## Crystals of space group R-3m that contain selenium: density, mean nearest-neighbour distance and formation energy

The table we put together listed the density, mean nearest-neighbour distance and formation energy of 17 crystals of space group R-3m that contain selenium, all calculated with PBEsol in VASP 6.6.1.

\begin{tabular}{lrrr}
\hline
crystal & density (g/cm³) & mean nearest-neighbour distance (Å) & formation energy (eV/atom) \\
\hline
Ge2Sn2Se3S & 5.85 & 2.824 & -0.33 \\
Sn5TeSe2S2 & 6.00 & 2.943 & -0.41 \\
Mg4CdTe4Se & 5.32 & 2.906 & -0.77 \\
PtSn3Se8 & 6.36 & 2.596 & -0.37 \\
Pt4GeSe5 & 11.39 & 2.605 & -0.08 \\
Mg8Te3Se4S & 4.37 & 2.769 & -1.08 \\
Gd2SeO & 9.12 & 2.571 & -2.36 \\
ZnPb6Se7 & 8.23 & 2.973 & -0.50 \\
Cd5Se4S & 6.91 & 2.788 & -0.48 \\
In6Se & 5.50 & 2.674 & 0.06 \\
Mo4Se3 & 8.72 & 2.510 & 0.05 \\
Ge4SnSe3S2 & 5.52 & 2.745 & -0.28 \\
Sn5Se4S & 6.06 & 2.946 & -0.45 \\
ZnPb3Se4 & 8.11 & 2.912 & -0.47 \\
LiInSe2 & 5.50 & 2.758 & -0.81 \\
Li2Cr3SeO8 & 4.37 & 1.965 & -1.80 \\
Ge4SeS3 & 4.93 & 2.687 & -0.26 \\
\hline
\end{tabular}

Of all the crystals, ZnPb6Se7 had the largest mean nearest-neighbour distance, 2.973 Å, and Li2Cr3SeO8 had the smallest mean nearest-neighbour distance, 1.965 Å. Between formation energy and mean nearest-neighbour distance we found no clear relation in this table. These calculations could not show whether every one of these crystals can actually be made. Some exist only on paper.